Here is what I got for 15 crystals of space group Pmm2. The table lists their formation energy, net spin moment per atom and volume per atom, all calculated with PBE+U in VASP 6.6.1.

```
crystal      formation energy (eV/atom)  net moment per atom (μB)  volume per atom (Å³)
Sr2YNi3O7                         -2.24                      0.00                 12.93
Sr3Cr2InO8                        -2.58                      0.00                 13.34
HfMn2CrO6                         -2.38                      0.00                 13.05
ZrV4Pb5O15                        -2.27                      0.00                 14.72
Mg5ZrCr4O15                       -2.40                      0.00                 12.85
Gd4Ir3Ge8                         -0.68                      0.01                 20.52
Mn3Fe9O16                         -1.78                      0.04                 11.51
Zn3Fe8NiO16                       -1.70                      0.07                 11.10
Fe9Ni3O16                         -1.56                      0.07                 11.14
V4Co7CuO16                        -1.76                      0.07                 10.95
MnCr8Ni3O16                       -2.12                      0.11                 10.93
Zn3Cr8FeO16                       -2.25                      0.14                 10.93
Eu2Lu2Ni2C5                       -0.11                      1.27                 15.19
Gd4CuSn8                          -0.53                      2.20                 26.09
Gd4CoPb8                          -0.27                      2.23                 28.07
```

- I get the highest formation energy for Eu2Lu2Ni2C5, -0.11 eV/atom, and the lowest formation energy for Sr3Cr2InO8, -2.58 eV/atom.
- The net spin moment per atom and the formation energy follow each other fairly well: a larger net spin moment per atom mostly means a higher formation energy, with some exceptions.
- One case that doesn't fit is Zn3Cr8FeO16 compared with Gd4Ir3Ge8. The net spin moment per atom of Zn3Cr8FeO16 is 0.14 μB and that of Gd4Ir3Ge8 is 0.01 μB, but the formation energy of Zn3Cr8FeO16 (-2.25 eV/atom) is lower than the -0.68 eV/atom of Gd4Ir3Ge8.
- Averaged over the 11 crystals that contain oxygen, the formation energy is -2.09 eV/atom. For the rest it is -0.40 eV/atom.